Calculated maximum gap near the Fermi level and change in volume per atom of bismuth-doped crystals

The table lists 11 bismuth-doped crystals with their maximum gap near the Fermi level and change in volume per atom. All values were calculated with r2SCAN+D3(BJ) in VASP.

```
crystal,crystal structure,defect,max. gap near the Fermi level (eV),change in volume (%)
Mg3H4O5,P-3m1,"Bi-doped, cell of 48 atoms",1.8,7.975
GeSiC2,P-6m2,"Bi-doped, cell of 36 atoms",0.9,6.550
ZrHfSeS3,P3m1,"Bi-doped, cell of 24 atoms",0.2,3.103
HfS2,CdI2 type,"Bi-doped, cell of 27 atoms",0.2,2.791
HfS3,P2_1/m,"Bi-doped, cell of 32 atoms",0.3,2.772
WMo3Se2S6,Pmm2,"Bi-doped, cell of 24 atoms",0.6,2.700
W2Te2SeS,P3m1,"Bi-doped, cell of 24 atoms",0.4,1.591
GaSe,R3m,"Bi-doped, cell of 28 atoms",0.9,1.333
As2Te3,P-1,"Bi-doped, cell of 50 atoms",0.6,1.223
In2TeSe,R3m,"Bi-doped, cell of 28 atoms",0.3,0.963
Se,P3_121,"Bi-doped, cell of 27 atoms",0.3,-0.441
```

The change in volume per atom does not follow the maximum gap near the Fermi level in any clear way here. The change in volume per atom is largest for Bi-doped Mg3H4O5 (7.975 %) and smallest for Bi-doped Se (-0.441 %). Group the crystals that contain selenium. There are 6 of them, with a mean change in volume per atom of 1.542 %. The others average 4.262 %.